Values of band gaps obtained for crystals that contain oxygen

For 10 crystals that contain oxygen, the band gaps were calculated with revTPSS using VASP 6.6.1, and the results are given in the following table. The structures used here had previously been relaxed with PBEsol. No calculation was needed for the mean atomic mass, which was derived from the formula of each crystal.

```
crystal,mean atomic mass (u),band gap (eV)
HfTiO4 (Pc),48,2.992
ZrO2 (fluorite),41,3.475
Y2ScAlO6 (P4/mmm),35,2.426
Ba2NbBiO6 (Pmm2),67,1.364
ZrHf2NbO8 (Amm2),56,0.000
CsLuHf2O6 (Pmm2),76,4.086
ZrHfO4 (Pban),56,4.356
Sc2O3 (R-3c),28,4.415
GaInCu2O4 (P-3m1),47,0.458
MgTa2O6 (P4_2/mnm),54,3.023
```

The mean atomic mass and the band gap did not appear to be related in any clear way for these crystals. The band gap ranged from 0.000 eV for ZrHf2NbO8 to 4.415 eV for Sc2O3.